**Values of substitution energy and gap between filled and empty levels calculated for arsenic-doped crystals**

Below are the substitution energy and gap between filled and empty levels of 7 arsenic-doped crystals, obtained from r2SCAN calculations in VASP.

| crystal | crystal structure | defect | substitution energy (eV) | gap between filled and empty levels (eV) |
|---|---|---|---|---|
| GaN | wurtzite | As-doped, cell of 36 atoms | 4.4 | 1.3 |
| BaMg2Bi2 | P-3m1 | As-doped, cell of 30 atoms | -0.7 | 1.1 |
| InP | wurtzite | As-doped, cell of 36 atoms | 0.0 | 1.0 |
| GaInP2 | Cm | As-doped, cell of 36 atoms | 0.1 | 0.8 |
| GeC | zinc blende | As-doped, cell of 32 atoms | 2.6 | 0.0 |
| Pb3O4 | Pbam | As-doped, cell of 28 atoms | -0.3 | 0.0 |
| Cd3Se2S | R3 | As-doped, cell of 24 atoms | 2.4 | 0.0 |

Between the gap between filled and empty levels and the substitution energy of these crystals there is no clear connection. The defects are neutral, and their energies refer to atoms exchanged with the pure elements.